For each of 10 crystals that contain oxygen, the table records the maximum zone-centre phonon frequency without LO shift, mean nearest-neighbour distance and minimum optical phonon frequency as calculated with MACE-MPA-0+D3(BJ) in MACE.

```
crystal    structure  max. phonon at Γ, no LO shift (cm⁻¹)  mean nearest-neighbour distance (Å)  min. optical phonon at Γ (cm⁻¹)
Gd2SO2        I4/mmm                                 529.7                                2.430                            85.86
Li2Mg2CO         R3m                                 576.6                                2.146                           236.45
YAlO3            R-3                                 676.2                                1.972                           171.25
LuTaO4         I-4m2                                 678.8                                2.014                            67.55
BaTiSO2         Pmm2                                 705.0                                2.177                           -70.01
Al2SnPbO6       Imm2                                 746.6                                1.970                           -86.35
Sr2ScNbO6       Pmm2                                 778.9                                2.115                          -106.92
Lu2TaNbO8         P2                                 785.1                                1.975                           102.67
SiGe2SnO8       Pmmm                                 851.5                                1.867                           112.13
RbCuH2O2          C2                                3542.2                                1.414                           -81.63
```

- No crystal in the table exceeds the mean nearest-neighbour distance of Gd2SO2, which is 2.430 Å, and none falls below that of RbCuH2O2, which is 1.414 Å.
- There is a general tendency for the maximum zone-centre phonon frequency without LO shift to be lower in crystals with a larger mean nearest-neighbour distance.
- One exception is Sr2ScNbO6: its mean nearest-neighbour distance of 2.115 Å is larger than the 1.972 Å of YAlO3, but its maximum zone-centre phonon frequency without LO shift, 778.9 cm⁻¹, is higher than that of YAlO3, 676.2 cm⁻¹.
- Lu2TaNbO8 and Al2SnPbO6 also depart from the tendency: Lu2TaNbO8 has the larger mean nearest-neighbour distance (1.975 Å against 1.970 Å), yet its maximum zone-centre phonon frequency without LO shift of 785.1 cm⁻¹ is higher than the 746.6 cm⁻¹ of Al2SnPbO6.

Negative entries in the phonon table should be read as imaginary frequencies. Where one occurs, the structure is not stable in the form given.